# Table of band gaps for crystals that contain oxygen

For 9 crystals that contain oxygen, we calculated the band gaps with LDA (VWN), running FLEUR MaX-R8.1. Here is what came out. The crystal structures were relaxed beforehand with r2SCAN. The mean atomic mass in the table follows from the formula alone, so no calculation was needed for it.

| crystal | structure | mean atomic mass (u) | band gap (eV) |
|---|---|---|---|
| ZnGeO3 | R3c | 37 | 1.7 |
| HfVO4 | P4/mmm | 49 | 0.0 |
| LuCuO3 | cubic perovskite | 57 | 0.0 |
| La2MgGeO6 | R-3 | 47 | 4.3 |
| CdCoO2 | P4/mmm | 51 | 0.0 |
| MgZnO2 | P4/mmm | 30 | 1.6 |
| LiNbO3 | R3c | 30 | 3.5 |
| PtO | P4_2/mmc | 106 | 0.0 |
| Cu2O | Pn-3m | 48 | 0.5 |

As a rough rule here, the larger the band gap, the lower the mean atomic mass. Compare La2MgGeO6 with MgZnO2. The band gap is larger for La2MgGeO6 (4.3 eV against 1.6 eV), but the mean atomic mass of La2MgGeO6 is higher (47 u against 30 u).